**Calculated elastic constant C12, volume per atom, elastic constant C44 and elastic constant C11 for crystals that contain lithium**

For 6 crystals that contain lithium, the elastic constant C12, volume per atom, elastic constant C44 and elastic constant C11 were calculated with revPBE, using SIESTA 5.4.2. The results are given in the following table.

\begin{tabular}{lrrrrr}
\hline
crystal & structure & C12 (GPa) & volume per atom (Å³) & C44 (GPa) & C11 (GPa) \\
\hline
LiBiO3 & R-3 & 63 & 13.85 & 9 & 139.2 \\
Li3Au & Fm-3m & 35 & 15.83 & 28 & 39.6 \\
Li3Au & Cu3Au type & 29 & 16.00 & 23 & 49.4 \\
LiHg & CsCl type & 28 & 17.91 & 39 & 60.5 \\
Li3Hg & Fm-3m & 31 & 16.95 & 28 & 36.9 \\
Li3Cd & Fm-3m & 21 & 18.40 & 19 & 17.9 \\
\hline
\end{tabular}

Of all entries, Li3Cd has the largest volume per atom (18.40 Å³) and LiBiO3 the smallest (13.85 Å³). A higher elastic constant C12 mostly goes together with a smaller volume per atom in this table. One departure from this concerns Li3Hg and Li3Au (Cu3Au type). Although the elastic constant C12 of Li3Hg is higher, at 31 GPa against 29 GPa, its volume per atom is larger, at 16.95 Å³ against 16.00 Å³.